## Crystals that contain oxygen and their calculated effective electron mass and band gap

We calculated the effective electron mass and band gap of 7 crystals that contain oxygen using RPBE as implemented in Quantum ESPRESSO 7.5, and the results are collected in the following table. The geometries were taken from earlier relaxations performed with PBE. The column of mean atomic masses is derived from the formulas and is not a result of the calculations.

| crystal | structure | electron mass (mₑ) | mean atomic mass (u) | band gap (eV) |
|---|---|---|---|---|
| Mg2Hf3O8 | P6_3mc | 1.6 | 55 | 4.673 |
| MgCdW2O8 | P2 | 2.3 | 53 | 3.220 |
| Hf2TeSO10 | Pmc2_1 | 1.1 | 48 | 1.689 |
| ScTaO4 | P2_1/c | 1.4 | 48 | 3.800 |
| SnSiO4 | F-43m | 0.5 | 35 | 2.889 |
| CaSc2SnO6 | R-3 | 0.7 | 34 | 3.902 |
| SiO2 | Cc | 0.6 | 20 | 5.728 |

Comparing the band gap with the mean atomic mass, we find no clear trend in this table. The largest band gap in the table is found for SiO2, at 5.728 eV, and the smallest for Hf2TeSO10, at 1.689 eV.